**Calculated effective hole mass, minimum direct gap and mean nearest-neighbour distance for crystals of space group P3m1**

This file holds effective hole mass, minimum direct gap and mean nearest-neighbour distance for 9 crystals of space group P3m1. The values come from PBE+D3(BJ) calculations run in Quantum ESPRESSO 7.5.

<table>
<tr><th>crystal</th><th>hole mass (mₑ)</th><th>minimum direct gap (eV)</th><th>mean nearest-neighbour distance (Å)</th></tr>
<tr><td>GaIn3Se3S</td><td>0.2</td><td>0.458</td><td>2.582</td></tr>
<tr><td>AlGaSeS</td><td>0.4</td><td>1.653</td><td>2.396</td></tr>
<tr><td>Ga7InSe8</td><td>0.2</td><td>0.609</td><td>2.488</td></tr>
<tr><td>NaSbTe2</td><td>0.2</td><td>0.496</td><td>2.886</td></tr>
<tr><td>SnPbP2</td><td>0.4</td><td>0.759</td><td>2.564</td></tr>
<tr><td>CaPb2I6</td><td>0.9</td><td>2.341</td><td>3.199</td></tr>
<tr><td>SiGeN2</td><td>0.5</td><td>1.452</td><td>1.824</td></tr>
<tr><td>Ga4In4Se7S</td><td>0.2</td><td>0.460</td><td>2.548</td></tr>
<tr><td>GaIn3Se2S2</td><td>0.3</td><td>0.504</td><td>2.554</td></tr>
</table>

CaPb2I6 has the largest mean nearest-neighbour distance in the table, 3.199 Å. SiGeN2 has the smallest mean nearest-neighbour distance, 1.824 Å. The minimum direct gap does not follow the mean nearest-neighbour distance in any clear way in these data.